To get a feel for how such data can be read, we start from a table of 13 crystals of space group Pnma. Their maximum atomic spin moment and mean nearest-neighbour distance were calculated with PBEsol in VASP.

```
crystal  max. spin moment of an atom (μB)  mean nearest-neighbour distance (Å)
CePtSn                              0.261                               2.7929
HfMnSi                              1.559                               2.4609
MnIrSi                              3.216                               2.4154
LaMnO3                              3.437                               2.0605
LaCrO3                              2.690                               2.0559
NdGaO3                              2.831                               2.0482
NaTi2O4                             0.423                               2.0400
FeCo2B                              2.265                               2.0349
Co2B                                0.914                               2.0314
YCrO3                               2.728                               2.0221
VCdO3                               0.878                               1.9835
Fe3C                                1.828                               1.9481
MnHO2                               3.675                               1.3763
```

The maximum atomic spin moment and the mean nearest-neighbour distance do not seem to follow each other in any clear way for the crystals listed. Reading down the column, we find that the mean nearest-neighbour distance is largest for CePtSn, at 2.7929 Å, and smallest for MnHO2, at 1.3763 Å.